Calculated density of states near the Fermi level and density, crystals of space group I4/mmm

The following table holds density of states near the Fermi level and density of 9 crystals of space group I4/mmm, as computed with MS2 in VASP. Unlike the other columns, the mean atomic mass is read off the formula rather than computed.

```
crystal   DOS within 0.2 eV of the Fermi level (states/eV per atom)  density (g/cm³)  mean atomic mass (u)
P2SeO2                                                          0.1              4.6                 34.58
MoGe2                                                           0.2              9.0                 80.40
AlAu2                                                           0.2             14.5                140.31
Au                                                              0.3             19.2                196.97
Cu                                                              0.3              9.4                 63.55
SrPd2As2                                                        0.4              7.6                 90.06
SrRh2P2                                                         0.4              6.4                 71.08
AlTc2                                                           0.6              9.0                 73.66
CaLi2                                                           0.7              1.1                 17.99
```

Au has the highest density in the table, at 19.2 g/cm³, and CaLi2 the lowest, at 1.1 g/cm³. The density and the mean atomic mass tend to rise together here: a higher density usually comes with a higher mean atomic mass. Cu and SrPd2As2 do not fit the tendency. With the higher density (9.4 g/cm³ against 7.6 g/cm³), Cu still has the lower mean atomic mass (63.55 u against 90.06 u). SrPd2As2 has heavier atoms than Cu and still comes out less dense. Its atoms take up 19.6 Å³ each, against 11.2 Å³ in Cu. Since density is mean atomic mass over volume per atom, the extra room decides the comparison.